# Work function and density of states near the Fermi level for a set of films with (010) faces

Values of work function and density of states near the Fermi level were computed with PBEsol in ABINIT 10.8.3 for 10 films with (010) faces. They are listed below.

```
crystal         crystal structure    film  work function (eV)  DOS within 0.2 eV of the Fermi level (states/eV per atom)
PdPt5Ge3(010)                Amm2  17.3 Å               5.080                                                       0.28
WMo(010)                     Cmme   6.7 Å               4.867                                                       0.83
Nb2AsP(010)                  Imm2   8.5 Å               4.633                                                       0.71
TiNbMo2(010)                 Imm2   6.6 Å               4.606                                                       1.32
NbWMo(010)                   Fmm2   4.5 Å               4.584                                                       1.07
ZrTiC2(010)                  Pmmn   9.0 Å               4.192                                                       0.16
Hf2TiC3(010)                 Immm   6.8 Å               4.184                                                       0.17
ZrSi(010)                    Cmcm   4.9 Å               3.277                                                       0.51
CeSi(010)                    Pnma   5.8 Å               3.243                                                       4.00
Ba3Al2Si2(010)               Immm   7.5 Å               3.159                                                       0.76
```

The values show no clear connection between density of states near the Fermi level and work function. For the 3 crystals that contain silicon, the mean work function is 3.226 eV. The rest have a mean of 4.592 eV.